In this experiment 6 films that contain phosphorus were calculated with PBE+D3 in GPAW 26.7.0, and their electron affinity, minimum direct gap and ionisation energy are set out below. Geometries were taken from a prior relaxation with LDA.

```
crystal	crystal structure	film	electron affinity (eV)	minimum direct gap (eV)	ionisation energy (eV)
Al3AsP2(100)	Imm2	3.9 Å	3.732	2.32	5.9
InP(110)	zinc blende	10.3 Å	4.044	1.32	5.1
Al2Ga2In2As5P(11-20)	–	8 Å, P at the surface	4.031	1.42	5.2
BP(110)	–	8 Å, P at the surface	5.179	1.08	5.6
B5As2P3(110)	–	8 Å, As at the surface	4.806	1.33	5.2
B5P3N2(110)	–	8 Å, N at the surface	4.531	0.89	5.0
```

The largest minimum direct gap belongs to Al3AsP2(100) (2.32 eV) and the smallest to B5P3N2(110) (0.89 eV). The minimum direct gap and the electron affinity broadly run against each other: crystals whose minimum direct gap is larger mostly have a smaller electron affinity.

BP(110) and B5P3N2(110) do not fit the pattern. With 1.08 eV, BP(110) has a larger minimum direct gap than B5P3N2(110) with 0.89 eV, yet the electron affinity of BP(110) (5.179 eV) is larger than that of B5P3N2(110) (4.531 eV). Dividing the table by whether the crystals contain arsenic gives a mean minimum direct gap of 1.69 eV for the 3 that do and 1.10 eV for those that do not.